# Volume per atom, maximum zone-centre phonon frequency without LO shift and minimum optical phonon frequency for crystals that contain titanium: calculated values

We computed volume per atom, maximum zone-centre phonon frequency without LO shift and minimum optical phonon frequency with PET-MAD-S 1.6 in UPET 0.3.1 for 13 crystals that contain titanium, and the table gives the results.

| crystal | volume per atom (Å³) | max. phonon at Γ, no LO shift (cm⁻¹) | min. optical phonon at Γ (cm⁻¹) |
|---|---|---|---|
| Ti3Mo5 (C2/m) | 15.86 | 271.83 | 131 |
| Ti2AlCu (P3m1) | 15.41 | 300.81 | 91 |
| ZrTiSiGe (Pmm2) | 17.12 | 364.59 | 65 |
| TiTl2As2S6 (P-3) | 24.84 | 375.56 | 36 |
| HfTiMo2S8 (C2/m) | 19.45 | 389.72 | -119 |
| TiNbSi2 (Pmmm) | 15.12 | 399.19 | -113 |
| ZrTiNb2N4 (I-4m2) | 10.86 | 553.64 | -142 |
| MgTi4InC2 (P-6m2) | 15.12 | 623.32 | 77 |
| ZrTiC2 (P6_3mc) | 13.33 | 677.85 | 116 |
| TiVWC (R3m) | 13.03 | 680.10 | 102 |
| ZrTiO4 (P-4m2) | 10.62 | 682.27 | -157 |
| Ti5WC3 (Cm) | 12.94 | 704.57 | 141 |
| TiWO5 (Pm) | 11.97 | 960.08 | -287 |

Looking at the volume per atom, TiTl2As2S6 sits at the top with 24.84 Å³, while ZrTiO4 is at the bottom with 10.62 Å³. On the whole, a crystal with a larger volume per atom usually has a lower maximum zone-centre phonon frequency without LO shift.

The tendency does not hold for TiTl2As2S6 and Ti3Mo5. The volume per atom is 24.84 Å³ for TiTl2As2S6 and 15.86 Å³ for Ti3Mo5, while the maximum zone-centre phonon frequency without LO shift is 375.56 cm⁻¹ and 271.83 cm⁻¹ respectively, so the maximum zone-centre phonon frequency without LO shift of TiTl2As2S6 is higher. Compare Ti2AlCu and MgTi4InC2: almost equal in volume per atom (15.41 Å³ against 15.12 Å³), but well apart in maximum zone-centre phonon frequency without LO shift (300.81 cm⁻¹ against 623.32 cm⁻¹). In the table, a negative frequency marks an imaginary one. An imaginary frequency means the structure is not stable in this form.